**Data brief on point defects in crystals that contain nitrogen: distance to the site's neighbours and change in volume per atom**

The table holds calculated distance to the site's neighbours and change in volume per atom for 11 point defects in crystals that contain nitrogen. All runs used PBE in Quantum ESPRESSO.

```
crystal    crystal structure                      defect  mean distance to neighbours (Å)  change in volume (%)
Zr8C3N5                 Cmm2                    12.5% Nb                           2.2918                 -1.57
Al2Mo4CN               P-3m1                      25% Zn                           2.8788                 -0.38
ScHfCN                   R3m                       25% O                           2.3337                 -0.11
ZrTiN                   Cmmm   O-doped, cell of 24 atoms                           2.1739                  0.00
TiNb3C2N2               P3m1                    5.56% Hf                           2.2948                  0.47
In2PN                  P-4m2  As-doped, cell of 32 atoms                           2.5828                  0.74
Sc2InN3               I4/mmm   C-doped, cell of 30 atoms                           2.3013                  0.74
Hf4C3N                  R-3m                      25% Zr                           2.3537                  0.94
Al2GaN3                 P3m1                      25% Mg                           2.0658                  3.87
Si3N4                  I-43d                    8.33% Sb                           2.1018                  5.29
HfTi4CN4                 R3m                      25% Se                           2.6723                 14.51
```

The change in volume per atom does not follow the distance to the site's neighbours in any clear way here. The change in volume per atom is largest for HfTi4CN4 with 25% Se and smallest for Zr8C3N5 with 12.5% Nb, at 14.51 % and -1.57 % respectively.